**Work function and density of states near the Fermi level across films with (100) faces**

Using VASP and LDA, the work function and density of states near the Fermi level were calculated for 11 films with (100) faces, as listed in the table below.

```
crystal          crystal structure                     film  work function (eV)  DOS within 0.2 eV of the Fermi level (states/eV per atom)
CdGeTe2(100)                     –  12 Å, Cd at the surface                4.84                                                      0.335
Ni5Pd2(100)                   C2/m                    4.2 Å                5.18                                                      1.883
ZrPtSi2(100)                Pmn2_1                    8.1 Å                4.35                                                      0.364
VO2(100)                    rutile                   13.6 Å                6.03                                                      0.709
Pt4Si2GePb(100)                  –   7 Å, Pb at the surface                4.67                                                      0.389
TaNbN2(100)                   Imm2                    5.8 Å                4.44                                                      0.615
CuH2(100)                   rutile                    8.3 Å                5.50                                                      0.119
Ni3Mo(100)                    Pmmn                    4.1 Å                5.34                                                      0.803
Al2W(100)                     Cmmm                    7.3 Å                4.66                                                      0.773
CrCoAs(100)                 P4/nmm                    5.3 Å                4.81                                                      1.034
Al2Cu(100)                  I4/mcm                    8.9 Å                4.35                                                      0.407
```

No clear link between the density of states near the Fermi level and the work function shows up in these results.